The longitudinal speed of sound, elastic constant C44 and Debye temperature of crystals of two elements from calculation

Table 1 lists the longitudinal speed of sound, elastic constant C44 and Debye temperature of 11 crystals of two elements. I calculated all values with r2SCAN+D4 in VASP.

| crystal | structure | longitudinal speed of sound (km/s) | C44 (GPa) | elastic Debye temperature (K) |
|---|---|---|---|---|
| AlN | zinc blende | 10.95 | 201.16 | 969 |
| BeS | zinc blende | 9.02 | 87.85 | 735 |
| Al2Au | antifluorite | 4.87 | 58.28 | 311 |
| BeTe | zinc blende | 4.85 | 53.16 | 341 |
| MgS | zinc blende | 6.58 | 32.35 | 378 |
| CaTl | CsCl type | 3.00 | 32.13 | 181 |
| In2Au | antifluorite | 3.20 | 26.27 | 176 |
| MgSe | zinc blende | 4.76 | 26.27 | 262 |
| LaSb | rock salt | 4.04 | 22.02 | 235 |
| Ga2Au | antifluorite | 3.16 | 7.22 | 115 |
| Cu2O | Pn-3m | 4.77 | 4.78 | 149 |

At 201.16 GPa, the elastic constant C44 of AlN is the highest in the table. The lowest elastic constant C44, 4.78 GPa, belongs to Cu2O. Crystals with a higher elastic constant C44 tend to have a higher Debye temperature as well, although the trend is not strict.

An exception is Al2Au: its elastic constant C44 of 58.28 GPa is higher than that of MgS (32.35 GPa), but its Debye temperature is lower, 311 K compared with 378 K. The elastic constant C44 does not vary monotonically along the series Al2Au 58.28 GPa, Ga2Au 7.22 GPa, In2Au 26.27 GPa, in which a single element moves down its group.